For 8 point defects in crystals that contain silicon, the table gives the defect formation energy and outward shift of the neighbours. The calculations used PET-MAD-S 1.6 as implemented in UPET 0.3.1.

| crystal | crystal structure | defect | defect formation energy (eV) | mean outward shift of neighbours (Å) |
|---|---|---|---|---|
| SiGe2Pb | R3m | Pb vacancy, cell of 27 atoms | 1.005 | -0.59 |
| Ba3Si4 | P4_2/mnm | Si vacancy (3-fold site), cell of 27 atoms | 0.142 | -0.14 |
| LaIrSi3 | I4mm | Ir vacancy, cell of 24 atoms | 3.752 | -0.07 |
| Si4GeC3 | P-4m2 | Si-on-Ge antisite, cell of 32 atoms | -0.270 | -0.04 |
| ScNbSi2 | Pmc2_1 | Si vacancy (next to 3 Nb, 4 Sc and 2 Si), cell of 31 atoms | 2.246 | -0.03 |
| W3Si5Ge | Fmm2 | W vacancy (next to 1 Ge and 9 Si), cell of 26 atoms | 3.385 | -0.01 |
| Si3Sn | R3m | Sn-on-Si antisite (next to 3 Si and 1 Sn), cell of 28 atoms | -0.585 | 0.17 |
| Si3C | P-4m2 | Si vacancy (next to 2 C), cell of 31 atoms | 0.701 | 0.30 |

No clear relation between the defect formation energy and the outward shift of the neighbours is apparent in these data. At 3.752 eV, the defect formation energy of the Ir vacancy in LaIrSi3 is the highest in the set. The defect formation energy of the Sn-on-Si antisite in Si3Sn is the lowest, at -0.585 eV.

The defects carry no charge. Their energies refer to atoms exchanged with the pure elements.